The table below gives the surface energy and density of states near the Fermi level of 12 films with (010) faces, all calculated with r2SCAN in the unnamed code.

```
crystal,crystal structure,film,surface energy (J/m²),DOS within 0.2 eV of the Fermi level (states/eV per atom)
TaNbAl6(010),C2/m,9.6 Å,2.168,0.38
HfCoNiSi2(010),C2/m,5.5 Å,2.574,0.83
Fe6Co5Ni(010),Cmmm,17.8 Å,2.562,0.60
Cu2SnTe3(010),Imm2,12.9 Å,0.300,0.06
TiNb2N3(010),Cmcm,22.9 Å,2.224,0.40
PtRu2(010),Immm,5.7 Å,3.031,1.34
TiNbMo2(010),Imm2,4.5 Å,2.550,1.31
Si7C(010),Cm,7.3 Å,1.355,0.16
TiSi(010),Cmmm,8.2 Å,1.209,0.76
TiAl2(010),Cmmm,12.2 Å,1.701,0.44
Nb2AsP(010),Imm2,8.5 Å,2.660,0.65
MoAs2(010),C2/m,8.2 Å,1.482,0.56
```

As a tendency, a higher surface energy goes with a higher density of states near the Fermi level. An exception is TiNb2N3(010): its surface energy is higher than that of TiSi(010) (2.224 J/m² against 1.209 J/m²), yet its density of states near the Fermi level is lower (0.40 states/eV per atom against 0.76 states/eV per atom). Close in surface energy (2.562 J/m² for Fe6Co5Ni(010), 2.550 J/m² for TiNbMo2(010)), the two differ clearly in density of states near the Fermi level: 0.60 states/eV per atom and 1.31 states/eV per atom.